We calculated the basal-plane Drude plasma energy, basal-plane product of resistivity and mean free path and mean nearest-neighbour distance of 10 crystals that contain titanium with PBEsol in VASP, and the results are listed below.

| crystal | structure | basal-plane Drude plasma energy (eV) | basal-plane product of resistivity and mean free path (×10⁻¹⁶ Ω m²) | mean nearest-neighbour distance (Å) |
|---|---|---|---|---|
| TiTa2SiC2 | I4mm | 3.080 | 22.828 | 2.2211 |
| TiAlAg | I4mm | 3.890 | 14.400 | 2.7401 |
| TiAl3Ni2 | P-3m1 | 3.920 | 13.891 | 2.4896 |
| Ti2NbC3 | P-3m1 | 4.854 | 12.985 | 2.1683 |
| TiTaC2 | P-4m2 | 4.707 | 12.739 | 2.0511 |
| TiAl2Co | R3m | 3.811 | 11.312 | 2.5302 |
| TiNbSi | P3m1 | 4.544 | 10.039 | 2.5318 |
| TiV2Fe3 | P-3m1 | 4.264 | 8.597 | 2.4462 |
| TiAlPtW | P4mm | 4.995 | 8.317 | 2.6764 |
| TiTaW2 | P4mm | 7.121 | 5.171 | 2.7332 |

No crystal here goes above the basal-plane Drude plasma energy of TiTaW2, which is 7.121 eV, or below that of TiTa2SiC2, which is 3.080 eV. As a rule of thumb, the basal-plane Drude plasma energy tends to be lower where the basal-plane product of resistivity and mean free path is larger. There are exceptions. Not all crystals follow this pattern. The basal-plane product of resistivity and mean free path is larger for Ti2NbC3 (12.985 ×10⁻¹⁶ Ω m²) than for TiV2Fe3 (8.597 ×10⁻¹⁶ Ω m²), whereas the basal-plane Drude plasma energy of Ti2NbC3 (4.854 eV) is higher than that of TiV2Fe3 (4.264 eV).